### Summary of mean nearest-neighbour distance, band gap, formation energy and density across crystals of four elements

For 12 crystals of four elements, the table lists mean nearest-neighbour distance, band gap, formation energy and density. These are calculated values, obtained with optPBE-vdW in VASP.

<table>
<tr><th>crystal</th><th>mean nearest-neighbour distance (Å)</th><th>band gap (eV)</th><th>formation energy (eV/atom)</th><th>density (g/cm³)</th></tr>
<tr><td>La2MnNiO6 (R-3)</td><td>2.0399</td><td>0.59</td><td>-2.72</td><td>6.83</td></tr>
<tr><td>La2MnCdO6 (R-3)</td><td>2.0551</td><td>1.83</td><td>-2.72</td><td>6.73</td></tr>
<tr><td>Sr2ScBiO6 (R-3)</td><td>2.1979</td><td>1.86</td><td>-2.67</td><td>6.08</td></tr>
<tr><td>Sc2InCu3O6 (C2/m)</td><td>1.9341</td><td>1.74</td><td>-2.14</td><td>5.01</td></tr>
<tr><td>LaInAu2O4 (C2/m)</td><td>2.1061</td><td>1.27</td><td>-1.72</td><td>8.33</td></tr>
<tr><td>ZrMoTe2S2 (P-6m2)</td><td>2.7194</td><td>0.00</td><td>-0.70</td><td>5.95</td></tr>
<tr><td>TiAlMo2C2 (P6_3/mmc)</td><td>2.2450</td><td>0.00</td><td>-0.53</td><td>6.54</td></tr>
<tr><td>In3AgAs2Te2 (P-4m2)</td><td>2.7454</td><td>0.00</td><td>-0.23</td><td>5.44</td></tr>
<tr><td>ZnCu2GeTe4 (I-4)</td><td>2.6224</td><td>0.00</td><td>-0.18</td><td>5.63</td></tr>
<tr><td>ZnAg2GeTe4 (I-4)</td><td>2.7128</td><td>0.00</td><td>-0.16</td><td>5.62</td></tr>
<tr><td>ZnAu2GeTe4 (I-4)</td><td>2.7154</td><td>0.00</td><td>-0.11</td><td>6.88</td></tr>
<tr><td>CsCd4AsN2 (P4/mmm)</td><td>2.6057</td><td>0.00</td><td>0.27</td><td>6.07</td></tr>
</table>

Broadly, the larger the mean nearest-neighbour distance, the smaller the band gap, though the rule is not strict. Sr2ScBiO6 goes against this: its mean nearest-neighbour distance is larger than that of La2MnNiO6 (2.1979 Å against 2.0399 Å), yet its band gap is larger (1.86 eV against 0.59 eV). Of all the crystals here, In3AgAs2Te2 has the largest mean nearest-neighbour distance (2.7454 Å) and Sc2InCu3O6 the smallest (1.9341 Å).